**Table of work function and density of states near the Fermi level for films that contain molybdenum**

We calculated the work function and density of states near the Fermi level of 10 films that contain molybdenum. The method was WC, and the program was SIESTA 5.4.2. We did not relax the structures again. They had been relaxed with PBEsol before.

| crystal | crystal structure | film | work function (eV) | DOS within 0.2 eV of the Fermi level (states/eV per atom) |
|---|---|---|---|---|
| Co3Mo(0001) | P6_3/mmc | 4.0 Å | 4.77 | 1.3 |
| Mo2AsP(100) | Pmn2_1 | 4.9 Å | 4.44 | 0.6 |
| TaMo3N4(10-10) | P-3m1 | 4.9 Å | 4.25 | 0.5 |
| Ti2TaMo3(010) | Cmmm | 4.6 Å | 4.32 | 1.4 |
| MnMo(010) | Cmmm | 4.2 Å | 4.26 | 1.4 |
| Fe2MoB4(001) | Immm | 12.5 Å | 4.31 | 0.5 |
| Mo2N(10-11) | R-3m | 9.8 Å | 3.70 | 0.7 |
| AlMoB(001) | Cmcm | 6.2 Å | 4.21 | 0.7 |
| TaW2Mo(001) | C2/c | 6.8 Å | 4.54 | 0.9 |
| TiMo(110) | CsCl type | 8.8 Å | 4.21 | 1.2 |

We see no clear link between the density of states near the Fermi level and the work function in these data.